# Crystals of space group P-43m: band gaps

I ran HSE06 calculations in the unnamed plane-wave code on 6 crystals of space group P-43m to get their band gaps. The table gives the results. The crystal structures were relaxed beforehand with LDA, not with the method used here. The column with mean atomic mass is taken from the formula, not from any calculation.

| crystal | mean atomic mass (u) | band gap (eV) |
|---|---|---|
| Ti3SnC4 | 38.79 | 2.3 |
| Ti3SiC4 | 27.47 | 1.7 |
| In4SbP3 | 84.25 | 0.8 |
| In4SbAs3 | 100.73 | 0.4 |
| In4SbN3 | 77.88 | 0.0 |
| In4Bi3Sb | 151.00 | 0.0 |

Crystals with a higher mean atomic mass mostly have a smaller band gap, though not without exceptions. In4SbAs3 does not fit this: its mean atomic mass is higher than that of In4SbN3 (100.73 u against 77.88 u), yet its band gap is larger (0.4 eV against 0.0 eV). Down the group, in In4SbN3 0.0 eV, In4SbP3 0.8 eV, In4SbAs3 0.4 eV, the band gap changes direction along the way.